The following table gives work function and surface energy for 10 films that contain copper. The values were obtained with PBE, as implemented in SIESTA 5.4.2.

| crystal | crystal structure | film | work function (eV) | surface energy (J/m²) |
|---|---|---|---|---|
| ZnCuS2(11-20) | P3m1 | 3.8 Å | 5.708 | 0.4 |
| ZnCuSe2(11-20) | R3m | 5.9 Å | 5.729 | 0.5 |
| LiIn4Cu(100) | I422 | 13.5 Å | 3.571 | 0.6 |
| CuAg2Sn(100) | Pmmn | 7.1 Å | 4.306 | 0.8 |
| Al2Cu(110) | antifluorite | 4.1 Å | 4.225 | 1.3 |
| Al4CuIr(100) | I422 | 12.2 Å | 4.053 | 1.6 |
| Al5Cu3Rh2(010) | Cm | 8.2 Å | 4.390 | 1.7 |
| Cu6Pt(100) | C2/m | 8.6 Å | 4.385 | 1.8 |
| TiNiCu(110) | I4mm | 4.4 Å | 4.090 | 1.9 |
| NiCu(11-20) | R-3m | 6.3 Å | 4.323 | 2.3 |

No clear link between the work function and the surface energy is apparent in these data. The surface energy ranges from 0.4 J/m² for ZnCuS2(11-20) to 2.3 J/m² for NiCu(11-20). The work function hardly distinguishes CuAg2Sn(100) from Cu6Pt(100), at 4.306 eV and 4.385 eV. The surface energy, at 0.8 J/m² and 1.8 J/m², does.